Below are density, formation energy and mean nearest-neighbour distance for 10 crystals that contain tantalum. The values were computed with r2SCAN, using VASP. Mean atomic mass: from the formula, not from the calculations.

| crystal | structure | density (g/cm³) | formation energy (eV/atom) | mean nearest-neighbour distance (Å) | mean atomic mass (u) |
|---|---|---|---|---|---|
| Ta4BC | I422 | 15.6 | −0.373 | 2.444 | 124 |
| TaTeO | Cmmm | 9.7 | −1.280 | 2.308 | 108 |
| TaCo3Ru3Mo | P-4m2 | 12.1 | −0.018 | 2.630 | 95 |
| ZrTiTa2Si2 | Amm2 | 9.1 | −0.235 | 2.602 | 93 |
| Ta2W2Si5Ge3 | Pm | 10.4 | −0.191 | 2.661 | 91 |
| TaNbCo4 | F-43m | 11.4 | −0.030 | 2.490 | 85 |
| TaNbP2 | Pc | 8.8 | −1.059 | 2.531 | 84 |
| TaNbW2Si6Ge2 | Pm | 9.2 | −0.269 | 2.639 | 80 |
| TaInAg2O5 | P4mm | 7.6 | −1.507 | 2.092 | 66 |
| ZrTaNb4N6 | Cm | 9.1 | −1.389 | 2.227 | 61 |

The highest density belongs to Ta4BC, at 15.6 g/cm³. The lowest belongs to TaInAg2O5, at 7.6 g/cm³. Crystals with a higher density mostly have a higher mean atomic mass as well. One exception: TaNbCo4, with density 11.4 g/cm³, has a mean atomic mass of 85 u, while TaTeO, with density 9.7 g/cm³, has 108 u. So TaNbCo4 has the higher density but its mean atomic mass is lower. Larger volume per atom makes TaTeO less dense than TaNbCo4: 18.573 Å³ against 12.359 Å³. This outweighs the heavier atoms of TaTeO, since density is mean atomic mass over volume per atom.